The following table gives volume per atom, formation energy and density for 12 crystals that contain aluminium. The values were obtained with PET-OMAD-S, as implemented in UPET.

| crystal | volume per atom (Å³) | formation energy (eV/atom) | density (g/cm³) |
|---|---|---|---|
| AlGaIn2Se6 (R3) | 23.087 | -0.5158 | 5.755 |
| AlGa2SbN4 (Pm) | 12.436 | -0.3479 | 5.745 |
| TaVAl6 (Cmmm) | 15.059 | -0.2848 | 5.428 |
| Al3GaTe4 (I-42m) | 25.992 | -0.1211 | 5.279 |
| AlGaIn4As6 (P3m1) | 26.428 | -0.2297 | 5.265 |
| AlIn4AsP4 (R3m) | 24.890 | -0.2514 | 4.571 |
| Sc3AlN4 (Pmmm) | 10.503 | -1.8329 | 4.306 |
| Al3GaAs2P2 (P-1) | 22.134 | -0.2308 | 3.399 |
| ScAl2BN4 (Pm) | 10.181 | -1.2198 | 3.379 |
| Al3B3As2N4 (Cm) | 13.976 | -0.4078 | 3.161 |
| Al4SbP3 (Pmm2) | 22.289 | -0.4218 | 3.004 |
| Al8SbAsP6 (R3m) | 21.667 | -0.4666 | 2.866 |

The formation energy and the volume per atom tend to rise together: a higher formation energy usually comes with a larger volume per atom. The tendency fails for AlGa2SbN4 and AlGaIn2Se6. Although AlGa2SbN4 has the higher formation energy, -0.3479 eV/atom against -0.5158 eV/atom, its volume per atom of 12.436 Å³ is smaller than the 23.087 Å³ of AlGaIn2Se6.

Another case is TaVAl6, whose formation energy (-0.2848 eV/atom) is higher than that of Al4SbP3 (-0.4218 eV/atom), while its volume per atom (15.059 Å³) is smaller than that of Al4SbP3 (22.289 Å³). The 4 crystals that contain nitrogen have a mean volume per atom of 11.774 Å³. For the others, the mean is 22.693 Å³.